**Minimum optical phonon frequency, transverse speed of sound and shear modulus computed for crystals of three elements**

What follows are calculated minimum optical phonon frequency, transverse speed of sound and shear modulus for 9 crystals of three elements. I did the calculations in UPET 0.3.1 at the PET-MAD-S 1.6 level.

\begin{tabular}{lrrrr}
\hline
crystal & structure & min. optical phonon at Γ (cm⁻¹) & transverse speed of sound (km/s) & shear modulus (GPa) \\
\hline
TiAl5Ru6 & Cmmm & 136.69 & 3.578 & 103.9 \\
YSc2P3 & P4/mmm & 67.71 & 4.309 & 68.8 \\
Nb6AlAs & Pm-3 & 106.87 & 2.849 & 64.4 \\
AlCu2Ru & P-3m1 & 94.21 & 2.753 & 62.3 \\
TiTaMo2 & Heusler & 177.40 & 2.111 & 47.3 \\
LaOs4Bi12 & Im-3 & -25.27 & 1.852 & 42.2 \\
MgSiAs2 & Pna2\_1 & 65.68 & 2.949 & 31.0 \\
In8Sb3N5 & Pm & 38.68 & 1.677 & 17.3 \\
Cd5Te4Se & I-4 & 39.52 & 1.516 & 13.0 \\
\hline
\end{tabular}

TiTaMo2 comes out on top in minimum optical phonon frequency at 177.40 cm⁻¹, while LaOs4Bi12 sits at the bottom with -25.27 cm⁻¹. I see a general trend: a higher minimum optical phonon frequency usually comes with a higher shear modulus. TiTaMo2 and YSc2P3 don't fit the trend. Although TiTaMo2 has the higher minimum optical phonon frequency (177.40 cm⁻¹ versus 67.71 cm⁻¹), its shear modulus is lower: 47.3 GPa against 68.8 GPa.

If you see a negative frequency in the table, please read it as an imaginary one. I take that as a sign that the structure is not stable in this form.